Using VASP 6.6.1, I obtained the ionisation energy, surface energy and band gap of 8 films that contain lithium at the PBEsol level. These calculated values are listed in the table.

| crystal | crystal structure | film | ionisation energy (eV) | surface energy (J/m²) | band gap (eV) |
|---|---|---|---|---|---|
| Na2Li2TeSe(11-20) | R3m | 9.4 Å | 4.471 | 0.3 | 2.2 |
| NaLi2Sc3N3Cl3(010) | Cm | 10.0 Å | 4.642 | 1.2 | 2.5 |
| LiGaS2(100) | Pna2_1 | 16.4 Å | 6.061 | 0.5 | 2.5 |
| LiC(010) | Immm | 16.9 Å | 6.226 | 0.9 | 2.6 |
| LiZnPS4(100) | I-4 | 11.4 Å | 6.257 | 0.3 | 2.6 |
| LiAlS2(11-20) | P3m1 | 5.6 Å | 6.338 | 0.4 | 2.9 |
| LiInS2(11-20) | R3m | 3.8 Å | 6.424 | 0.3 | 3.0 |
| LiAgCl2(11-20) | R-3m | 3.7 Å | 7.141 | 0.2 | 4.0 |

I find the largest band gap for LiAgCl2(11-20) (4.0 eV) and the smallest band gap for Na2Li2TeSe(11-20) (2.2 eV). On the whole, the band gap rises with the ionisation energy: where the ionisation energy is higher, the band gap is mostly larger too.